**Calculated density of states near the Fermi level and minimum optical phonon frequency of crystals that contain bismuth**

Below are calculated density of states near the Fermi level and minimum optical phonon frequency for 9 crystals that contain bismuth. The method throughout is PBEsol, and the code is the unnamed code.

| crystal | DOS within 0.2 eV of the Fermi level (states/eV per atom) | min. optical phonon at Γ (cm⁻¹) |
|---|---|---|
| La2Pd2Bi (P4/mbm) | 0.7 | 52 |
| YInPt2Bi (P4/nmm) | 0.6 | -45 |
| Pt2Bi3 (P6_3/mmc) | 0.5 | 27 |
| Ni3Sn2Bi2 (C2/m) | 0.5 | 78 |
| K2NbBiO6 (Pmm2) | 0.2 | -171 |
| GaIn2Bi3 (I-4m2) | 0.1 | 23 |
| AlGa3Bi3P (Pmm2) | 0.1 | 28 |
| CaCuBi (half-Heusler) | 0.1 | 128 |
| AlGa3Bi2As2 (Cmm2) | 0.0 | 39 |

No crystal in the table has a minimum optical phonon frequency above that of CaCuBi (128 cm⁻¹) or below that of K2NbBiO6 (-171 cm⁻¹). As far as this table goes, the density of states near the Fermi level and the minimum optical phonon frequency are not related in any obvious way. Read the minus signs in the frequency column as imaginary frequencies. A structure that shows one is not stable in this form, however reasonable it looks otherwise. These results do not show whether all the crystals here can be made. Some of them exist only on paper.